# Point defects in crystals that contain tungsten: calculated maximum shift of a host atom and defect formation energy

The table below lists the maximum shift of a host atom and defect formation energy of 17 point defects in crystals that contain tungsten, calculated with PBE in the unnamed code.

| crystal | crystal structure | defect | max. shift of a host atom (Å) | defect formation energy (eV) |
|---|---|---|---|---|
| TiW2 | Cmmm | W-on-Ti antisite, cell of 36 atoms | 0.022 | −0.332 |
| Ta3W4 | R3 | W-on-Ta antisite, cell of 35 atoms | 0.026 | −0.288 |
| HfWCN | P3m1 | N vacancy, cell of 35 atoms | 0.030 | 3.359 |
| W2B | I4/mcm | H interstitial, −2% biaxial strain in the (001) plane, cell of 25 atoms | 0.049 | 0.878 |
| Ti3Al2W3C4 | P-3m1 | Ti vacancy (6-fold site), cell of 47 atoms | 0.052 | 5.619 |
| NbWS4 | – | W-on-Nb antisite, sheet, cell of 36 atoms | 0.054 | 0.653 |
| TaW2N3 | P-6m2 | N vacancy (next to 6 W), cell of 23 atoms | 0.054 | −0.497 |
| TaW2 | Fmmm | H interstitial, cell of 37 atoms | 0.059 | 0.154 |
| Ti3WCN | Imm2 | C interstitial, cell of 31 atoms | 0.090 | −1.497 |
| WSe2 | – | W-on-Se antisite, sheet, cell of 36 atoms | 0.092 | 7.898 |
| Ti3WC2 | Ima2 | Ti vacancy (site 2 of 2), cell of 23 atoms | 0.107 | 3.921 |
| Ti9WGe6 | Amm2 | W-on-Ti antisite (site 4 of 4), cell of 32 atoms | 0.122 | 1.501 |
| W2MoSi4Ge2 | Imm2 | W vacancy, cell of 26 atoms | 0.122 | 2.561 |
| WB | I4_1/amd | W vacancy, cell of 31 atoms | 0.124 | 1.451 |
| NbCrW2P2 | P4mm | Cr-on-P antisite (next to 1 Nb, 8 P and 5 W), cell of 24 atoms | 0.126 | 1.878 |
| TiCuW | P3m1 | Cu-on-W antisite, cell of 27 atoms | 0.143 | −0.392 |
| WMoSi2Ge2 | Amm2 | Si vacancy (next to 3 Ge, 3 Mo, 2 Si and 2 W), cell of 35 atoms | 0.208 | 2.202 |

Knowing the maximum shift of a host atom of a crystal in this table gives no clear indication of its defect formation energy.

Only neutral defects are considered, and their energies assume atoms exchanged with the pure elements.